This table holds calculated band gaps for 6 crystals that contain selenium. The method was mBJ+SOC, and the program was VASP. The input structures had been relaxed with PBEsol first. The mean atomic mass is not a calculated result. It follows from the formula.

| crystal | mean atomic mass (u) | band gap (eV) |
|---|---|---|
| Ge2SeS (R-3m) | 64.1 | 0.000 |
| BaTiSe3 (P3m1) | 84.4 | 0.912 |
| NaYbSe2 (R-3m) | 88.5 | 2.716 |
| Cd3HgSe2S2 (Pmm2) | 95.0 | 1.532 |
| Pb2SeS (R-3m) | 131.4 | 0.471 |
| PbSe (rock salt) | 143.1 | 0.325 |

The band gap is largest for NaYbSe2 and smallest for Ge2SeS. The two values are 2.716 eV and 0.000 eV. Plotted against the mean atomic mass, the band gap shows no clear pattern.